Calculations with PBEsol in VASP give the density and volume per atom of the 8 crystals that contain antimony listed below. The mean atomic mass is not a calculated result. It follows directly from the formula.

```
crystal                density (g/cm³)  volume per atom (Å³)  mean atomic mass (u)
AlB2SbAs2 (P3m1)                   4.9                  18.2                  53.4
AgSbSeS (R3m)                      6.6                  21.5                  85.2
Sb3Se2S (P-3m1)                    6.4                  24.0                  92.5
AlGaSbP (Pm)                       4.3                  24.2                  62.4
Al2Ga2In4SbAs7 (Amm2)              5.2                  26.1                  81.2
Al6Ga4InBSb12 (Cm)                 5.0                  28.3                  84.5
GaInSb2 (P-4m2)                    5.6                  31.6                 107.0
CsSb2 (cubic Laves)                6.2                  33.6                 125.5
```

There is a tendency for the mean atomic mass to be higher in crystals whose density is higher. The tendency does not hold for AgSbSeS and GaInSb2. The density of AgSbSeS is higher (6.6 g/cm³ against 5.6 g/cm³), but its mean atomic mass is lower (85.2 u against 107.0 u).

Why is GaInSb2 the less dense crystal despite its heavier atoms? Its atoms take up more room, 31.6 Å³ per atom compared with 21.5 Å³ for AgSbSeS. Since density is mean atomic mass divided by volume per atom, this accounts for the difference. Averaged over the 4 crystals that contain aluminium, the density is 4.8 g/cm³. For the remaining crystals it is 6.2 g/cm³. The highest density belongs to AgSbSeS (6.6 g/cm³), the lowest density to AlGaSbP (4.3 g/cm³).